For 7 crystals that contain oxygen, the elastic constant C33 and Young's modulus were calculated with MACE-MPA-0 in MACE. The values are collected in the following table.

| crystal | structure | C33 (GPa) | Young's modulus (GPa) |
|---|---|---|---|
| ZnCdO2 | P-6m2 | 150 | 61.77 |
| KZn4AsO3 | P-6m2 | 81 | 66.29 |
| Ca2ZnCl2O2 | I4/mmm | 58 | 75.59 |
| Zn6CdO7 | R3m | 209 | 97.17 |
| YV2BiO8 | I-4 | 187 | 134.86 |
| Ba2TaSbO6 | P4/mmm | 167 | 140.19 |
| La3Ti2AlO9 | P4/mmm | 316 | 239.61 |

Of all entries, La3Ti2AlO9 shows the highest Young's modulus and ZnCdO2 the lowest, with values of 239.61 GPa and 61.77 GPa. In general, a higher Young's modulus goes with a higher elastic constant C33, although the trend is not strict.

Ca2ZnCl2O2 and ZnCdO2 run against this tendency. Ca2ZnCl2O2 has the higher Young's modulus of the two (75.59 GPa and 61.77 GPa), while its elastic constant C33 is lower (58 GPa and 150 GPa). The 4 crystals that contain zinc have a mean Young's modulus of 75.20 GPa, while the others average 171.55 GPa.